The calculations covered 8 crystals of three elements. They were done in VASP 6.6.1 with LDA. The table records the minimum direct gap and density for each.

<table>
<tr><th>crystal</th><th>minimum direct gap (eV)</th><th>density (g/cm³)</th></tr>
<tr><td>MgGeAs2 (I-42d)</td><td>0.732</td><td>4.26</td></tr>
<tr><td>Zr3Si5C8 (P-4)</td><td>0.281</td><td>4.36</td></tr>
<tr><td>In2SeS (P3m1)</td><td>0.419</td><td>5.36</td></tr>
<tr><td>Ga2TeSe (P3m1)</td><td>0.253</td><td>5.53</td></tr>
<tr><td>NaBiS2 (I4_1/amd)</td><td>0.829</td><td>5.53</td></tr>
<tr><td>ScGa5N6 (P3m1)</td><td>2.236</td><td>5.72</td></tr>
<tr><td>MgCdO2 (P4/mmm)</td><td>2.264</td><td>6.24</td></tr>
<tr><td>GaIn2N3 (P-3m1)</td><td>0.906</td><td>8.41</td></tr>
</table>

A higher density generally went with a larger minimum direct gap. This was a tendency, not a strict rule. Compare Ga2TeSe with MgGeAs2. The density of Ga2TeSe was 5.53 g/cm³, that of MgGeAs2 was 4.26 g/cm³. The minimum direct gap came to 0.253 eV and 0.732 eV. So the minimum direct gap of Ga2TeSe was smaller, against the tendency. The 3 crystals that contain gallium had a mean density of 6.55 g/cm³. The others averaged 5.15 g/cm³.